The table lists the band gaps of 10 crystals of four elements, as calculated with HSE06 in the unnamed plane-wave code. All calculations were performed on structures previously relaxed with PBE. The values of mean atomic mass were obtained from the formula, not from the calculations.

| crystal | structure | mean atomic mass (u) | band gap (eV) |
|---|---|---|---|
| La3Mg3Ga2Tl | P-6 | 92.6 | 0.00 |
| CsRb4Ca2As3 | I4/mmm | 78.0 | 0.37 |
| HfNb2WO8 | C2/m | 56.3 | 0.00 |
| Mn2In2N3Cl3 | P-6m2 | 48.8 | 0.00 |
| HgSnCO | R3m | 86.8 | 0.31 |
| Mg2ZrTiO6 | I4/m | 28.4 | 4.01 |
| AlInCdO4 | R3m | 45.5 | 2.40 |
| ZnCdSeS | P3m1 | 72.2 | 1.60 |
| Mg2Al3InS8 | R-3m | 35.8 | 2.75 |
| KScZr2O6 | P4/mmm | 36.2 | 3.03 |

A tendency is seen for the band gap to fall as the mean atomic mass rises: a higher mean atomic mass mostly goes with a smaller band gap. Against the trend, a higher mean atomic mass is found for CsRb4Ca2As3 than for Mn2In2N3Cl3 (78.0 u and 48.8 u), whereas the band gap of CsRb4Ca2As3 is larger: 0.37 eV, compared with 0.00 eV.